Results for crystals that contain boron: formation energy, volume per atom and density

The formation energy, volume per atom and density of 9 crystals that contain boron were computed at the PBEsol level with Quantum ESPRESSO 7.5. The table below collects the results. Unlike the other columns, the mean atomic mass was obtained from the formula alone.

```
crystal             mean atomic mass (u)  formation energy (eV/atom)  volume per atom (Å³)  density (g/cm³)
HfB (rock salt)                     94.7                     -0.4247                  13.8            11.40
YAg2B2C (I4/mmm)                    56.4                     -0.1077                  13.4             7.00
K3Ta3B2O12 (P-62m)                  43.7                     -2.7077                  13.1             5.53
Al4GaIn2BN8 (Cm)                    33.1                     -0.7845                  11.1             4.96
TiB2 (P6/mmm)                       23.2                     -1.1285                   8.4             4.59
AlBO3 (R-3c)                        17.2                     -2.8032                   8.0             3.58
ScBO3 (R-3c)                        20.8                     -3.1101                   9.9             3.47
AlB3PN3 (Cm)                        16.6                     -0.7022                   9.9             2.78
CsB3H3 (Fm-3m)                      24.1                     -0.3118                  15.0             2.67
```

As a tendency, the mean atomic mass was higher for crystals with a larger volume per atom. One exception was CsB3H3: its volume per atom was larger than that of YAg2B2C (15.0 Å³ against 13.4 Å³), yet its mean atomic mass was lower (24.1 u against 56.4 u). Of all entries, the volume per atom of CsB3H3 was largest (15.0 Å³), and that of AlBO3 was smallest (8.0 Å³).